## Elastic constant C33, Poisson's ratio, longitudinal speed of sound and volume per atom of crystals that contain gallium

In this experiment 7 crystals that contain gallium were calculated with PBEsol in VASP, and their elastic constant C33, Poisson's ratio, longitudinal speed of sound and volume per atom are set out below.

\begin{tabular}{lrrrr}
\hline
crystal & C33 (GPa) & Poisson's ratio & longitudinal speed of sound (km/s) & volume per atom (Å³) \\
\hline
GaInAs2 (P-4m2) & 92.88 & 0.278 & 4.3 & 25.406 \\
GaIn2As2P (P-4m2) & 92.51 & 0.283 & 4.5 & 25.337 \\
GaTlAsP (R3m) & 120.88 & 0.274 & 4.0 & 24.837 \\
Ga4SbAs2P (P-42m) & 106.05 & 0.247 & 4.8 & 23.403 \\
AlGaNiPd (P4mm) & 201.15 & 0.360 & 5.4 & 12.985 \\
LiGaC (P6\_3/mmc) & 58.39 & 0.250 & 5.9 & 12.091 \\
LuGa2BiO6 (P4/mmm) & 336.70 & 0.284 & 6.0 & 11.098 \\
\hline
\end{tabular}

The largest volume per atom belongs to GaInAs2 (25.406 Å³) and the smallest to LuGa2BiO6 (11.098 Å³). Sorting the table by volume per atom shows the longitudinal speed of sound decreasing for the most part. The tendency fails for GaInAs2 relative to GaTlAsP: the volume per atom is larger for GaInAs2 (25.406 Å³, as against 24.837 Å³), whereas the longitudinal speed of sound is higher (4.3 km/s, as against 4.0 km/s). Averaged over the 4 crystals that contain arsenic, the volume per atom is 24.746 Å³, against 12.058 Å³ for the others.